## Density, transverse speed of sound, elastic constant C11 and elastic constant C44 calculated for crystals that contain zinc

For 9 crystals that contain zinc, the density, transverse speed of sound, elastic constant C11 and elastic constant C44 were calculated with PET-OMat-S+D3(BJ) using UPET 0.3.1, and the results are collected in the table.

```
crystal        structure  density (g/cm³)  transverse speed of sound (km/s)  C11 (GPa)  C44 (GPa)
LiZnP       half-Heusler             3.82                              4.06     146.67       69.4
ZnS          zinc blende             4.16                              2.82     102.55       47.0
ZnHg2Te3           I-4m2             7.19                              1.44      66.47       21.9
MgZn2SeS2           P3m1             3.85                              2.49     106.26       18.1
LiZnN       half-Heusler             5.02                              4.27     286.06       75.9
Zn3CdO4            P-4m2             5.89                              2.25     181.41       41.6
ZnBe3Te2S2           R3m             4.46                              3.08     132.82       38.0
ZnAlGaSe4            I-4             4.79                              2.39      63.22       39.0
MgZnCd3Te5           R3m             5.36                              1.52      59.84       10.4
```

Across the table, the density was generally lower for crystals whose transverse speed of sound was higher. Comparing LiZnN with MgZn2SeS2 went against the tendency: the transverse speed of sound of LiZnN was higher (4.27 km/s against 2.49 km/s), yet its density was higher (5.02 g/cm³ against 3.85 g/cm³).